The table lists the change in volume per atom and distance to the site's neighbours of 12 point defects in crystals that contain tellurium, calculated with SevenNet-l3i5 in SevenNet.

| crystal | crystal structure | defect | change in volume (%) | mean distance to neighbours (Å) |
|---|---|---|---|---|
| CaTe | rock salt | Br-doped, cell of 32 atoms | −0.4 | 3.268 |
| Sn2Pb4Te5Se | P3m1 | In-doped, cell of 36 atoms | 0.1 | 3.221 |
| Zr5Te4 | I4/m | 4% Ta | −0.4 | 3.125 |
| InPbTe2 | R-3m | Sb-doped, cell of 28 atoms | 1.0 | 3.114 |
| Cr4AlCuTe8 | F-43m | Br-doped, cell of 28 atoms | 0.6 | 2.985 |
| Nb3Te | Pm-3n | 6.25% Se | −0.6 | 2.904 |
| Ga2TeS2 | I4_1md | Pb-doped, cell of 30 atoms | 4.9 | 2.883 |
| Hg5Te3Se2 | R3m | Ag-doped, cell of 30 atoms | −0.8 | 2.796 |
| MgZnTe2 | P-4m2 | Au-doped, cell of 32 atoms | 0.9 | 2.787 |
| GaCuTe2 | I-42d | 25% Ag | 3.1 | 2.766 |
| Mg2Zn3CdTe6 | P3m1 | 16.7% Sb | 0.7 | 2.676 |
| MgZn5Te2S4 | P3m1 | 25% N | −3.6 | 2.370 |

No clear link between change in volume per atom and distance to the site's neighbours appears in these values. Of all entries, Br-doped CaTe has the largest distance to the site's neighbours, at 3.268 Å, while MgZn5Te2S4 with 25% N has the smallest, at 2.370 Å. The 3 crystals that contain zinc have a mean distance to the site's neighbours of 2.611 Å, the others one of 3.007 Å.